This table holds calculated values, not measured ones: the minimum direct gaps of 17 crystals of space group C2/m that contain oxygen, obtained with PBE in FLEUR. The crystal structures used here had already been relaxed with PBEsol. The mean atomic mass is not a result of the calculations. It follows from the formula.

| crystal | minimum direct gap (eV) | mean atomic mass (u) |
|---|---|---|
| LiCuO2 | 0.762 | 25.6 |
| ScInCu2O4 | 1.286 | 43.9 |
| TaAlN2O | 1.534 | 50.4 |
| HfSn3O8 | 2.001 | 55.2 |
| HfTi3O8 | 2.001 | 37.5 |
| Ga2O3 | 2.335 | 37.5 |
| Mg5Cd2O7 | 2.490 | 32.7 |
| TiO2 | 3.027 | 26.6 |
| ScInO3 | 3.057 | 41.6 |
| Si3CO8 | 3.102 | 18.7 |
| Na2HfZnO4 | 3.336 | 44.2 |
| HfSi3O8 | 3.534 | 32.6 |
| Zr3Hf2O10 | 3.667 | 52.7 |
| Sc2O3 | 3.848 | 27.6 |
| Mg5ZnO6 | 3.897 | 23.6 |
| Si3GeO8 | 3.911 | 23.7 |
| Ba2LaSbO6 | 4.101 | 63.1 |

As far as this table goes, the minimum direct gap does not follow the mean atomic mass in any recognisable way. In mean atomic mass, ScInCu2O4 and Na2HfZnO4 are nearly twins (43.9 u and 44.2 u). In minimum direct gap they are not, with 1.286 eV for ScInCu2O4 and 3.336 eV for Na2HfZnO4.